What follows is a set of 13 crystals that contain niobium, with the density and mean nearest-neighbour distance of each worked out by calculation with PET-OMat-S in UPET.

```
crystal	structure	density (g/cm³)	mean nearest-neighbour distance (Å)
NbCo2Pt	P4/mmm	12.56	2.6441
Nb2W	I4/mmm	11.69	2.8044
Ta3Nb3Sn2	Pmm2	11.63	2.7169
NbMo3	Cmmm	9.66	2.7291
TiNb5W2C4	Pm	9.39	2.1585
Nb6AlIr	Pm-3	9.21	2.6520
Nb3Co2Mo	Fmm2	8.93	2.5552
Nb3MoN4	P-6m2	8.22	2.2175
HfNbNO3	P2_1	8.02	2.0331
NbCrN	P4/nmm	7.75	2.0710
Nb3O8	Cmmm	4.82	1.9803
Ti3NbSi8	Pmm2	4.38	2.5108
Li16TaNbP8O	R3	2.48	2.3535
```

The mean nearest-neighbour distance and the density move together for most of these crystals, a larger mean nearest-neighbour distance generally coming with a higher density. The comparison of Li16TaNbP8O with HfNbNO3 goes against the trend. With 2.3535 Å to 2.0331 Å, Li16TaNbP8O has the larger mean nearest-neighbour distance, but with 2.48 g/cm³ to 8.02 g/cm³, its density is the lower of the two. No crystal in the table has a mean nearest-neighbour distance above that of Nb2W, which comes to 2.8044 Å, and none falls below that of Nb3O8, at 1.9803 Å.